Calculated values of elastic constant C11, elastic constant C12 and Poisson's ratio for 8 crystals of three elements follow. Method: PBEsol. Program: VASP.

```
crystal               C11 (GPa)  C12 (GPa)  Poisson's ratio
AlAgS2 (P3m1)               135         53             0.32
InBP2 (R3m)                 120         48             0.29
GaAlSb2 (R-3m)               90         41             0.37
InNiAu2 (P4/mmm)            188        136             0.40
VFeBi (half-Heusler)        266        102             0.41
Na2PdC2 (P-3m1)              47         21             0.31
Hg3Te2S (P3m1)               67         35             0.36
GaIn3As4 (P-43m)             84         46             0.29
```

The highest elastic constant C11 belongs to VFeBi (266 GPa), the lowest elastic constant C11 to Na2PdC2 (47 GPa). Crystals with a higher elastic constant C11 mostly have a higher elastic constant C12. The tendency fails for GaAlSb2 compared with GaIn3As4: elastic constant C11 90 GPa against 84 GPa, yet elastic constant C12 41 GPa against 46 GPa, so its elastic constant C12 is lower despite its higher elastic constant C11.